Below are formation energy and density of 8 crystals that contain phosphorus, all computed with PBEsol using VASP 6.6.1. Such calculations do not establish that each crystal can be made, and some of them exist only on paper.

| crystal | formation energy (eV/atom) | density (g/cm³) |
|---|---|---|
| In5SbP2N2 (R3m) | 0.11 | 5.77 |
| In7As2P3N2 (Imm2) | -0.02 | 5.58 |
| Au4Pb2SbP3 (Cm) | -0.03 | 10.33 |
| Cd2SiGeAs2P2 (C2) | -0.10 | 4.86 |
| FeNiBP (Pm) | -0.19 | 6.87 |
| SrCdSn2P4 (I-4) | -0.20 | 4.22 |
| AlGa7In4As6P6 (P1) | -0.27 | 4.83 |
| Ga5BP6 (P3m1) | -0.28 | 4.05 |

Crystals whose density is higher tend to have a higher formation energy as well. Compared with In5SbP2N2, Au4Pb2SbP3 has a higher density (10.33 g/cm³, 5.77 g/cm³) and still a lower formation energy (-0.03 eV/atom, 0.11 eV/atom). The density spans from 4.05 g/cm³ for Ga5BP6 to 10.33 g/cm³ for Au4Pb2SbP3.